**Calculated maximum gap near the Fermi level and maximum atomic spin moment for point defects in crystals that contain oxygen**

For 15 point defects in crystals that contain oxygen, the maximum gap near the Fermi level and maximum atomic spin moment were calculated with HSE06, using VASP 6.6.1. The results are collected in the table that follows. Before these calculations, the structures were relaxed with a different method, r2SCAN.

| crystal | crystal structure | defect | max. gap near the Fermi level (eV) | max. spin moment of an atom (μB) |
|---|---|---|---|---|
| LiTaO3 | R3c | 25% Te | 2.5 | 0.26 |
| InCuO2 | R-3m | Zn-doped, cell of 28 atoms | 1.2 | 0.19 |
| LiRuBi2O6 | P2_1/c | O vacancy (4-fold site), cell of 39 atoms | 0.7 | 2.03 |
| CaWO4 | I4_1/a | Nb-doped, cell of 24 atoms | 4.5 | 0.33 |
| LiIO3 | P6_3 | I vacancy, cell of 29 atoms | 1.9 | 0.09 |
| Ta2O5 | Pmmn | 12.5% Rh | 1.7 | 0.87 |
| BeO | P4_2/mnm | H-doped, cell of 64 atoms | 5.7 | 0.15 |
| La2O3 | P-3m1 | 11.1% Si | 1.3 | 0.49 |
| WO3 | P4/nmm | Y-doped, cell of 32 atoms | 1.7 | 1.25 |
| LaAlO3 | R-3c | 12.5% Ni | 2.0 | 0.91 |
| NiO | rock salt | 6.25% Au | 1.1 | 1.75 |
| Mn2O3 | Ia-3 | Mn vacancy (site 1 of 2), cell of 39 atoms | 1.7 | 3.84 |
| Sc3Al3WO12 | R3 | O interstitial, cell of 39 atoms | 2.0 | 0.76 |
| MnH4Cl2O2 | C2/m | Br-doped, cell of 36 atoms | 5.0 | 4.59 |
| InGaZnO4 | R3m | Cr-doped, cell of 28 atoms | 3.1 | 2.92 |

Of all the entries, H-doped BeO shows the largest maximum gap near the Fermi level and the O vacancy in LiRuBi2O6 the smallest: 5.7 eV against 0.7 eV. The maximum gap near the Fermi level does not appear to follow the maximum atomic spin moment in any recognisable way here.